## Computed band gap and ionisation energy for films that contain gallium

Runs in the unnamed plane-wave code with HSEsol gave the band gap and ionisation energy of the 6 films that contain gallium listed in the table. The crystal structures had been relaxed with r2SCAN before these calculations.

```
crystal	crystal structure	film	band gap (eV)	ionisation energy (eV)
Ga5Sb3As2(100)	Imm2	8.4 Å	1.32	5.1
Ga2BSbAs2(11-20)	P3m1	7.8 Å	1.27	5.3
Ga4SbAsP2(11-20)	R3m	10.2 Å	1.16	5.2
AlGaIn4As6(010)	Cm	18.9 Å	1.13	5.2
Y2GaInN4(11-20)	R-3m	5.0 Å	0.76	3.8
GaIn3Te4(100)	I-42m	12.4 Å	0.65	5.4
```

At the top of the range for band gap stood Ga5Sb3As2(100) with 1.32 eV, and at the bottom stood GaIn3Te4(100) with 0.65 eV. No clear tendency linked the ionisation energy to the band gap among these crystals. Averaged over the 3 crystals that contain indium, the band gap was 0.85 eV, against 1.25 eV for the rest.